# On the volume per atom and density of crystals of space group Pnma

Calculations with MACE-MPA-0 in MACE provide the volume per atom and density of 16 crystals of space group Pnma, which are set out in the table below. The mean atomic mass requires no calculation, since it is fixed by the chemical formula alone.

```
crystal,mean atomic mass (u),volume per atom (Å³),density (g/cm³)
PdSi,67.3,14.71,7.6
Ca3AsN,41.8,21.57,3.2
AlHO2,15.0,7.61,3.3
CaGeO3,32.1,10.77,5.0
KNaTe,63.2,34.28,3.1
SrCaSn,82.1,34.64,3.9
LaLuS3,82.0,24.23,5.6
TaNiB2,65.3,9.50,11.4
FeS,44.0,11.94,6.1
SnS,75.4,26.14,4.8
SrMgO2,36.0,14.29,4.2
PtSi,111.6,15.18,12.2
NaTaO3,50.4,12.15,6.9
YPt,142.0,22.45,10.5
NiSi,43.4,12.08,6.0
NaMgF3,20.9,11.80,2.9
```

In most cases, a crystal whose volume per atom is larger than that of another also has the higher mean atomic mass of the two, though some pairs depart from this pattern. SrMgO2 runs against this tendency: its volume per atom of 14.29 Å³ is larger than that of TaNiB2 (9.50 Å³), yet its mean atomic mass, 36.0 u, is lower than the 65.3 u found for TaNiB2. Averaging the volume per atom separately gives 11.21 Å³ for the 4 crystals that contain oxygen and 19.88 Å³ for the rest of the table.